Point defects in crystals that contain cobalt: distance to the site's neighbours, substitution energy and change in volume per atom

We calculated distance to the site's neighbours, substitution energy and change in volume per atom for 9 point defects in crystals that contain cobalt with r2SCAN, using the unnamed code, and put the results in the table below.

```
crystal,crystal structure,defect,mean distance to neighbours (Å),substitution energy (eV),change in volume (%)
TaAlCo2,Heusler,"Pb-doped, cell of 32 atoms",2.66,2.86,2.128
Co3IrSi4,R3,"Cu-doped, cell of 32 atoms",2.55,1.59,-0.766
CoNi2S4,spinel,"Bi-doped, cell of 28 atoms",2.57,2.60,8.549
CoSi,P2_13,"W-doped, cell of 32 atoms",2.60,2.42,3.227
HfCoNiSi2,C2/m,"Ga-doped, cell of 30 atoms",2.32,1.08,0.730
VCoSi,half-Heusler,"Fe-doped, cell of 48 atoms",2.32,1.23,0.120
CoMo3B3,Cmcm,"Pd-doped, cell of 42 atoms",2.16,1.19,1.389
CeCo2Si2,I4/mmm,"Ba-doped, cell of 25 atoms",3.17,2.77,3.453
Co2CuS4,spinel,"Ag-doped, cell of 28 atoms",2.38,0.93,2.319
```

The range of substitution energy runs from 0.93 eV for Ag-doped Co2CuS4 up to 2.86 eV for Pb-doped TaAlCo2. Roughly speaking, crystals with a larger distance to the site's neighbours tend to have a higher substitution energy too.

Ag-doped Co2CuS4 and Pd-doped CoMo3B3 don't follow the trend. The distance to the site's neighbours of Ag-doped Co2CuS4 is 2.38 Å, that of Pd-doped CoMo3B3 2.16 Å, yet Ag-doped Co2CuS4 has the lower substitution energy: 0.93 eV against 1.19 eV. Cu-doped Co3IrSi4 and Bi-doped CoNi2S4 have nearly the same distance to the site's neighbours, 2.55 Å and 2.57 Å, but their substitution energy differs clearly: 1.59 eV against 2.60 eV. A note on the defects: they are neutral, and the energies assume atoms are exchanged with the pure elements.